Calculated density of states near the Fermi level and work function of films with (11-20) faces that contain aluminium

We begin with a table of 7 films with (11-20) faces that contain aluminium and their density of states near the Fermi level and work function. The values come from calculations with PBE, carried out in CP2K. The crystal structures were relaxed beforehand with PBEsol, a different method from the one used for these values.

| crystal | crystal structure | film | DOS within 0.2 eV of the Fermi level (states/eV per atom) | work function (eV) |
|---|---|---|---|---|
| Al6NiPt3(11-20) | P3m1 | 4.2 Å | 0.6 | 4.663 |
| Ti3Al2(11-20) | – | 7 Å, Al at the surface | 0.9 | 4.396 |
| Al2Ni(11-20) | CdI2 type | 7.0 Å | 0.6 | 4.369 |
| AlInSbN(11-20) | P3m1 | 9.7 Å | 0.1 | 4.307 |
| LaTiAl4(11-20) | P6/mmm | 6.7 Å | 0.7 | 3.922 |
| TiAl(11-20) | WC type | 4.3 Å | 1.2 | 3.862 |
| Al3AsN2(11-20) | P3m1 | 9.8 Å | 0.1 | 3.750 |

If we compare the work function with the density of states near the Fermi level, no clear pattern appears in this set of crystals.